## Volume per atom and density across crystals that contain manganese

Below are volume per atom and density of 10 crystals that contain manganese. All values come from SevenNet-l3i5 calculations in SevenNet 0.13.0.

```
crystal,structure,volume per atom (Å³),density (g/cm³)
ScMn3S4,R-3m,16.89,4.15
LiNbMnO4,P4_322,12.10,4.29
Mg2MnZnO4,P4mm,10.24,4.72
MgMnGe,P4/nmm,16.34,5.14
BaSr3Mn4O12,P-6m2,12.64,5.33
MnGeO4,Cmmm,9.85,5.38
MnSnO3,R-3,12.57,5.86
VMnFe4,P-6m2,11.56,7.88
MnGaCo2,Heusler,11.69,8.61
Mn3Co3Sn2,P4mm,13.51,8.89
```

The density varies without clear regard to the volume per atom. Density equals the mean atomic mass divided by the volume per atom. With mass in u and volume in Å³, multiplying by 1.6605 gives g/cm³. Mn3Co3Sn2 has the highest density in the table, 8.89 g/cm³. The lowest density, 4.15 g/cm³, belongs to ScMn3S4.